# Change in volume per atom and distance to the site's neighbours of nickel-doped crystals that contain oxygen

The table lists the change in volume per atom and distance to the site's neighbours of 6 nickel-doped crystals that contain oxygen, calculated with MACE-MPA-0+D3(BJ) in MACE.

| crystal | crystal structure | defect | change in volume (%) | mean distance to neighbours (Å) |
|---|---|---|---|---|
| Li2NbCo3O8 | P6_3mc | Ni-doped, cell of 28 atoms | 0.9 | 2.071 |
| ZrO2 | P2_1/c | Ni-doped, cell of 24 atoms | -0.5 | 2.196 |
| NaFeO2 | P4_12_12 | Ni-doped, cell of 32 atoms | -1.1 | 1.955 |
| BaZrO3 | cubic perovskite | Ni-doped, cell of 35 atoms | -1.9 | 2.065 |
| LiTaO3 | R3c | Ni-doped, cell of 40 atoms | -2.0 | 1.876 |
| ZnAlInO4 | Imma | Ni-doped, cell of 28 atoms | -2.5 | 2.036 |

Crystals with a larger change in volume per atom tend to have a larger distance to the site's neighbours. The tendency does not hold for Ni-doped Li2NbCo3O8 and Ni-doped ZrO2. The change in volume per atom of Ni-doped Li2NbCo3O8, 0.9 %, is larger than that of Ni-doped ZrO2, -0.5 %, but its distance to the site's neighbours, 2.071 Å, is smaller than the 2.196 Å of Ni-doped ZrO2. No crystal in the table exceeds the distance to the site's neighbours of Ni-doped ZrO2, which is 2.196 Å, and none falls below that of Ni-doped LiTaO3, which is 1.876 Å.